Calculated minimum direct gap and effective electron mass of crystals of space group P2

I calculated the minimum direct gap and effective electron mass of 9 crystals of space group P2 with SCAN, using VASP 6.6.1, and put the results in the table below. I took the crystal structures from an earlier relaxation with r2SCAN and did not relax them again. I didn't compute the mean atomic mass. It is simply worked out from the formula.

<table>
<tr><th>crystal</th><th>minimum direct gap (eV)</th><th>electron mass (mₑ)</th><th>mean atomic mass (u)</th></tr>
<tr><td>LuYTa2O8</td><td>4.88</td><td>1.86</td><td>63</td></tr>
<tr><td>ZrHf2GeO8</td><td>4.32</td><td>1.11</td><td>54</td></tr>
<tr><td>ZrHf2TiO8</td><td>3.39</td><td>0.98</td><td>52</td></tr>
<tr><td>ZrHf2SiO8</td><td>4.18</td><td>0.92</td><td>50</td></tr>
<tr><td>Y2TaNbO8</td><td>4.26</td><td>3.96</td><td>48</td></tr>
<tr><td>SiGePbO6</td><td>2.11</td><td>0.66</td><td>45</td></tr>
<tr><td>HfSiGeO6</td><td>5.08</td><td>0.61</td><td>42</td></tr>
<tr><td>Sc2TaNbO8</td><td>4.14</td><td>2.01</td><td>41</td></tr>
<tr><td>ZrSiGeO6</td><td>5.18</td><td>0.68</td><td>32</td></tr>
</table>

ZrSiGeO6 has the largest minimum direct gap in the table at 5.18 eV, and SiGePbO6 has the smallest minimum direct gap at 2.11 eV. The minimum direct gap tells you little about the effective electron mass in this table. I don't see a consistent pattern. With a minimum direct gap of 4.32 eV for ZrHf2GeO8 and 4.26 eV for Y2TaNbO8, the two are close, yet the effective electron mass comes out at 1.11 mₑ and 3.96 mₑ.